We calculated the density, lattice parameter b and volume per atom of 12 crystals of space group Pmm2 that contain silver with LDA in SIESTA, and the results are listed below.

```
crystal      density (g/cm³)   b (Å)  volume per atom (Å³)
Ni3CuAg2Sn2           10.126  4.1834                14.200
AgPt2IrMo4            15.144  4.4399                14.721
In3Ag5Sb4              8.518  4.1287                22.270
Ag3Sb                 10.144  4.6458                18.226
InAg5                 10.640  4.6484                17.015
Al3Ag5Sb4              7.543  3.9705                20.315
AgPtMo2               13.710  4.4843                14.984
Sc2TaNbAg4             9.694  4.7284                17.028
CuAg2Sn               10.026  5.8650                16.479
InAg3                 10.455  4.6692                17.408
InAg5SnSb              9.816  6.0858                18.917
Ag5Bi3Sb4              9.559  4.3326                23.934
```

As a rule of thumb, the density tends to be lower where the volume per atom is larger. There are exceptions. Not every crystal fits, though. InAg5 has a larger volume per atom than Ni3CuAg2Sn2 (17.015 Å³ against 14.200 Å³), yet a higher density (10.640 g/cm³ against 10.126 g/cm³). The larger volume per atom of InAg5 would suggest a lower density, yet it is denser than Ni3CuAg2Sn2. The explanation lies in the atomic masses: on average 109.03 u for InAg5 and 86.60 u for Ni3CuAg2Sn2. As density is mean atomic mass over volume per atom, the heavier atoms decide the outcome. InAg3 and CuAg2Sn also go against the trend: InAg3 has the larger volume per atom (17.408 Å³ against 16.479 Å³), yet its density of 10.455 g/cm³ is higher than the 10.026 g/cm³ of CuAg2Sn. InAg3 is denser than CuAg2Sn even though its volume per atom is larger. The reason is that its atoms are heavier on average, 109.61 u against 99.50 u. Since density is the mean atomic mass divided by the volume per atom, the heavier atoms more than make up for the extra room. Taking the 5 crystals that contain antimony on their own, their density averages 9.116 g/cm³. For the remaining crystals the mean is 11.399 g/cm³. The density ranges from 7.543 g/cm³ for Al3Ag5Sb4 up to 15.144 g/cm³ for AgPt2IrMo4. These results do not show whether each crystal can be made. Some of them exist only on paper so far.